## Table of ionisation energy, electron affinity, band gap and energy above the bulk for single layers

All entries in the table come from LDA calculations in SIESTA 5.4.2 and give the ionisation energy, electron affinity, band gap and energy above the bulk of 18 single layers.

<table>
<tr><th>crystal</th><th>ionisation energy (eV)</th><th>electron affinity (eV)</th><th>band gap (eV)</th><th>energy above the bulk (J/m²)</th></tr>
<tr><td>ZrBrN</td><td>6.34</td><td>4.646</td><td>1.7</td><td>0.2</td></tr>
<tr><td>Y2Se3</td><td>6.89</td><td>4.900</td><td>2.0</td><td>0.2</td></tr>
<tr><td>BP</td><td>5.33</td><td>4.473</td><td>0.9</td><td>0.2</td></tr>
<tr><td>Si3H</td><td>4.75</td><td>3.955</td><td>0.8</td><td>0.2</td></tr>
<tr><td>Cr2SiGeTe6</td><td>5.07</td><td>4.852</td><td>0.2</td><td>0.2</td></tr>
<tr><td>MgI2</td><td>6.46</td><td>2.908</td><td>3.6</td><td>0.1</td></tr>
<tr><td>SnSe2</td><td>6.18</td><td>5.465</td><td>0.7</td><td>0.3</td></tr>
<tr><td>Cu2WS4</td><td>5.83</td><td>4.147</td><td>1.7</td><td>0.3</td></tr>
<tr><td>InTe</td><td>5.55</td><td>3.820</td><td>1.7</td><td>0.2</td></tr>
<tr><td>Sc2Te3</td><td>5.37</td><td>5.004</td><td>0.4</td><td>0.3</td></tr>
<tr><td>MgAl2H8</td><td>7.71</td><td>3.453</td><td>4.3</td><td>0.5</td></tr>
<tr><td>BiSbTeSe2</td><td>5.90</td><td>5.027</td><td>0.9</td><td>0.4</td></tr>
<tr><td>GaTe</td><td>5.46</td><td>3.825</td><td>1.6</td><td>0.2</td></tr>
<tr><td>Ga2SeS</td><td>6.07</td><td>3.678</td><td>2.4</td><td>0.2</td></tr>
<tr><td>ZrSn3S8</td><td>6.60</td><td>6.084</td><td>0.5</td><td>0.3</td></tr>
<tr><td>Bi2Se3</td><td>6.24</td><td>5.368</td><td>0.9</td><td>0.3</td></tr>
<tr><td>P</td><td>4.90</td><td>4.285</td><td>0.6</td><td>0.5</td></tr>
<tr><td>HfSe2</td><td>5.62</td><td>5.187</td><td>0.4</td><td>0.3</td></tr>
</table>

Crystals with a larger band gap tend to have a smaller electron affinity. Y2Se3 runs against this trend: its band gap is larger than that of Si3H (2.0 eV against 0.8 eV), yet its electron affinity is larger (4.900 eV against 3.955 eV). MgI2 sits at the bottom of the electron affinity range with 2.908 eV, and ZrSn3S8 at the top with 6.084 eV.